The following table gives the minimum optical phonon frequency, maximum zone-centre phonon frequency without LO shift and Young's modulus for 8 crystals of space group Cm. Every entry is the result of a PET-OMat-S calculation performed with UPET 0.3.1.

```
crystal       min. optical phonon at Γ (cm⁻¹)  max. phonon at Γ, no LO shift (cm⁻¹)  Young's modulus (GPa)
GaIn3Bi2Sb2                                16                                   183                  42.19
GaIn7Sb7P                                  26                                   295                  52.47
Al3In2Sb3As2                               39                                   319                  66.16
Al5InSb4As2                                41                                   345                  73.05
Si9C                                      127                                   709                 160.85
Nb3WC2                                    129                                   657                 264.15
Si2SnC3                                   111                                   856                 312.43
CrAlB3                                    248                                   807                 348.85
```

No crystal in the table exceeds CrAlB3 in Young's modulus (348.85 GPa), and none falls below GaIn3Bi2Sb2 (42.19 GPa). I find that maximum zone-centre phonon frequency without LO shift and Young's modulus tend to rise together: where the maximum zone-centre phonon frequency without LO shift is higher, the Young's modulus is usually higher as well. I note an exception in Si9C and Nb3WC2. Although Si9C has a higher maximum zone-centre phonon frequency without LO shift (709 cm⁻¹) than Nb3WC2 (657 cm⁻¹), its Young's modulus of 160.85 GPa is lower than the 264.15 GPa found for Nb3WC2. I have separated the 4 crystals that contain indium from the rest. Their mean Young's modulus is 58.47 GPa, against 271.57 GPa for the others.